**Calculated effective hole mass, minimum direct gap and formation energy of crystals of four elements**

The table below gives the effective hole mass, minimum direct gap and formation energy of 15 crystals of four elements, calculated with PBE+D3(BJ) in VASP. The mean atomic mass is simply derived from the formula and is not a calculated result.

| crystal | structure | hole mass (mₑ) | minimum direct gap (eV) | formation energy (eV/atom) | mean atomic mass (u) |
|---|---|---|---|---|---|
| AuSbAsBr | R3m | 0.6 | 0.901 | 0.005 | 118.39 |
| HgPbTeSe | P6_3mc | 0.5 | 0.630 | −0.083 | 153.59 |
| AlPTe2S2 | C2 | 0.8 | 0.475 | −0.268 | 62.88 |
| Pt2Sn2SeS7 | Cm | 0.6 | 1.167 | −0.488 | 77.58 |
| Mo4Te3Se2S3 | Pm | 1.4 | 0.915 | −0.636 | 85.06 |
| ZrSn3Se6S2 | P3m1 | 0.6 | 0.853 | −0.663 | 82.11 |
| Al2Ga5InS8 | P3m1 | 0.6 | 1.450 | −0.746 | 48.37 |
| ScNbP2I2 | Pm | 0.5 | 0.767 | −0.750 | 75.60 |
| WMo3TeS7 | P3m1 | 1.1 | 1.164 | −0.870 | 68.64 |
| ZrSn2SeS5 | P3m1 | 0.6 | 1.091 | −0.872 | 63.10 |
| ZnCd2SnO4 | Pmm2 | 4.2 | 1.548 | −1.150 | 59.11 |
| ZrHfSeS5 | Pm | 0.6 | 0.955 | −1.328 | 63.62 |
| MgCdSnO3 | P4mm | 0.7 | 1.305 | −1.498 | 50.57 |
| ZrHf3Se2S6 | Cm | 0.3 | 0.427 | −1.594 | 81.42 |
| Nb2PbAs2O9 | I4/mmm | 2.0 | 1.278 | −1.813 | 49.06 |

At 1.548 eV, the minimum direct gap of ZnCd2SnO4 is the largest in the table. That of ZrHf3Se2S6, at 0.427 eV, is the smallest. The minimum direct gap and the mean atomic mass tend to move in opposite directions: crystals with a larger minimum direct gap mostly show a lower mean atomic mass. This does not hold for Pt2Sn2SeS7 and AlPTe2S2. The minimum direct gap of Pt2Sn2SeS7 is larger, at 1.167 eV against 0.475 eV, but its mean atomic mass is higher, at 77.58 u against 62.88 u. Taking separately the 3 crystals that contain oxygen, I find a mean minimum direct gap of 1.377 eV, compared with 0.900 eV for the other crystals.